Calculated values of minimum direct gaps are reported here for 20 crystals of space group P4/mmm. They were obtained with GPAW 26.7.0 at the PBEsol level. All calculations used structures that had been relaxed beforehand with PBE. The mean atomic mass listed in the table is not a calculated quantity but follows directly from the chemical formula.

```
crystal,minimum direct gap (eV),mean atomic mass (u)
Ba2HfPbO6,0.495,75.6
TlAgI2,1.456,141.5
Ba2CaHf3O9,3.756,66.3
Cs2BaPbCl6,2.683,82.3
Sr3HfSn2O9,1.966,54.9
ScTaSn2O6,1.561,55.9
CsScHf2O6,2.037,63.1
Ba2YNbO6,0.165,55.2
Ba2TaAlO6,1.309,57.9
BaHf2PbO6,3.416,79.8
HfTiGe2O6,1.620,46.8
ScTaPb2O6,2.006,73.6
TiSiPb2O6,1.437,58.6
LaLuAl2O6,3.575,46.4
CsLaHf2O6,3.343,72.5
LiHf2BiO6,2.458,66.9
Sr2HfSnO6,2.718,56.8
Ba2NbInO6,1.401,57.8
CsYHf2O6,3.143,67.5
KScTi2O6,1.819,27.6
```

The values of minimum direct gap span the interval between 0.165 eV, for Ba2YNbO6, and 3.756 eV, for Ba2CaHf3O9. For the crystals considered here, knowing the minimum direct gap gives little indication of the mean atomic mass. A similar minimum direct gap does not imply a similar mean atomic mass: TlAgI2 and TiSiPb2O6 have a minimum direct gap of 1.456 eV and 1.437 eV respectively, whereas their mean atomic masses are 141.5 u and 58.6 u. In the series CsScHf2O6 2.037 eV, CsYHf2O6 3.143 eV, CsLaHf2O6 3.343 eV, only one element is replaced by the next heavier member of its group, and the minimum direct gap grows with every substitution.